Below are the longitudinal speed of sound, Young's modulus and mean nearest-neighbour distance of 12 crystals that contain yttrium. They were calculated, not measured. The method was PBEsol, and the program was SIESTA.

| crystal | structure | longitudinal speed of sound (km/s) | Young's modulus (GPa) | mean nearest-neighbour distance (Å) |
|---|---|---|---|---|
| Cs2NaYCl6 | Fm-3m | 3.487 | 31.8 | 2.8423 |
| YGaN2 | P3m1 | 5.828 | 102.3 | 2.0320 |
| Y2C | R-3m | 4.680 | 76.7 | 2.4558 |
| YTaO4 | Cmmm | 6.419 | 205.1 | 2.0198 |
| YN | rock salt | 7.596 | 310.0 | 2.4312 |
| Cs2YAgF6 | Fm-3m | 3.611 | 37.3 | 2.3998 |
| YPtSb | half-Heusler | 4.347 | 138.2 | 2.8293 |
| YPdSb | half-Heusler | 4.673 | 126.4 | 2.8263 |
| YZn | CsCl type | 4.527 | 94.9 | 3.0406 |
| YNiSb | half-Heusler | 5.112 | 159.4 | 2.7192 |
| YTl3 | Cu3Au type | 2.713 | 53.4 | 3.3112 |
| YNi3 | Cu3Au type | 5.498 | 175.5 | 2.6791 |

YN has the highest longitudinal speed of sound of the table, 7.596 km/s. YTl3 has the lowest, 2.713 km/s. The table shows a tendency. A higher longitudinal speed of sound usually comes with a higher Young's modulus. Y2C does not fit this pattern when set beside YPtSb. Its longitudinal speed of sound is higher, 4.680 km/s against 4.347 km/s. Its Young's modulus is lower, 76.7 GPa against 138.2 GPa. Down the group, the longitudinal speed of sound falls steadily: YNiSb 5.112 km/s, YPdSb 4.673 km/s, YPtSb 4.347 km/s.